## Results for films with (010) faces: electron affinity, surface energy, ionisation energy and band gap

The table below lists the electron affinity, surface energy, ionisation energy and band gap of 10 films with (010) faces, calculated with PBEsol in the unnamed plane-wave code.

```
crystal        crystal structure    film  electron affinity (eV)  surface energy (J/m²)  ionisation energy (eV)  band gap (eV)
Ag2SiSe3(010)             Cmc2_1  10.8 Å                     4.3                   0.20                   5.284            1.0
PdSeS(010)                Pca2_1   5.7 Å                     4.5                   0.39                   5.298            0.8
Sc2TeS2(010)                Immm  12.6 Å                     4.4                   0.43                   5.298            0.9
Al3SbAsP(010)                 Cm   4.1 Å                     3.8                   0.63                   5.580            1.8
HfTiO4(010)                   Pc   4.9 Å                     4.3                   0.84                   7.762            3.4
Ba2ZnAsN(010)             P2_1/m   6.2 Å                     2.8                   0.88                   3.086            0.2
SiGeO4(010)                 Cmmm   9.2 Å                     5.5                   1.22                   7.551            2.1
Y2Hf2O7(010)                C2/m   9.4 Å                     2.2                   1.28                   5.772            3.6
ScInN2(010)                   Cm   8.9 Å                     3.3                   1.54                   4.552            1.3
MgZnO2(010)                 C2/m   7.5 Å                     4.0                   1.94                   4.803            0.8
```

On the whole, the band gap tends to rise with the ionisation energy. For PdSeS(010) and ScInN2(010) the pattern is reversed: PdSeS(010) has the higher ionisation energy (5.298 eV vs 4.552 eV) but the smaller band gap (0.8 eV vs 1.3 eV).